### Calculated minimum direct gap and mean nearest-neighbour distance for crystals that contain oxygen

The rows hold 14 crystals that contain oxygen. Their minimum direct gap and mean nearest-neighbour distance are calculated values, obtained with PBEsol in Quantum ESPRESSO. Unlike the other values, mean atomic mass is taken directly from the formula.

```
crystal,minimum direct gap (eV),mean atomic mass (u),mean nearest-neighbour distance (Å)
LaYScAlO6 (I-4),3.5,40,2.0069
LaAsO4 (I4_1/a),4.1,46,1.8348
HfO2 (Pbcn),4.7,70,2.0315
KHf2AlO6 (Amm2),3.4,52,1.9580
CdHgO2 (R-3m),0.4,86,2.0560
MgSiO3 (R-3c),3.8,20,1.6901
Li5AlO4 (Pmmn),5.0,13,1.8503
K4PbO4 (P-1),1.9,48,2.3339
La4S3O3 (P2/m),1.2,70,2.5472
Mg2MoSiO7 (Cm),2.6,26,1.7591
Sr2NbBiO6 (Pmm2),2.0,57,2.0810
BaLaScO4 (I4mm),3.0,55,2.1792
Sr2CaWO6 (Fm-3m),2.9,50,2.1378
TiGeO3 (R-3),1.5,34,1.9120
```

The mean nearest-neighbour distance ranges from 1.6901 Å for MgSiO3 to 2.5472 Å for La4S3O3. Mean atomic mass and mean nearest-neighbour distance go together, as a rule. A higher mean atomic mass mostly comes with a larger mean nearest-neighbour distance. Exceptions exist. Take HfO2: its mean atomic mass, 70 u, is higher than that of K4PbO4, 48 u. Yet its mean nearest-neighbour distance, 2.0315 Å, is smaller than that of K4PbO4, 2.3339 Å.